Calculations with r2SCAN in VASP 6.6.1 gave the mean nearest-neighbour distance and density of 9 crystals of space group P-3m1. These values are collected in the table. The mean atomic mass comes from the formula alone. No calculation is needed for it.

| crystal | mean nearest-neighbour distance (Å) | mean atomic mass (u) | density (g/cm³) |
|---|---|---|---|
| Rb2ZrF6 | 2.21 | 42 | 4.046 |
| Li2ZrN2 | 2.12 | 27 | 4.369 |
| ScAl2BiO6 | 1.94 | 40 | 5.824 |
| ScGaCu2O4 | 1.89 | 38 | 5.331 |
| Sr3Sc2HfO9 | 2.21 | 45 | 5.370 |
| Ti2CN4 | 1.65 | 23 | 3.692 |
| SrCd2Bi2 | 3.07 | 146 | 7.410 |
| Ag2Pb3 | 2.99 | 167 | 10.411 |
| Nb2CrCN2 | 2.14 | 46 | 7.388 |

The mean nearest-neighbour distance ranges from 1.65 Å for Ti2CN4 to 3.07 Å for SrCd2Bi2. Crystals with a higher mean atomic mass mostly have a larger mean nearest-neighbour distance as well. Check Nb2CrCN2 and Rb2ZrF6 for yourself. Nb2CrCN2 has the higher mean atomic mass (46 u, against 42 u for Rb2ZrF6), yet its mean nearest-neighbour distance (2.14 Å) is smaller than that of Rb2ZrF6 (2.21 Å). Some of these crystals exist only on paper. Calculations of this kind do not show which can be made.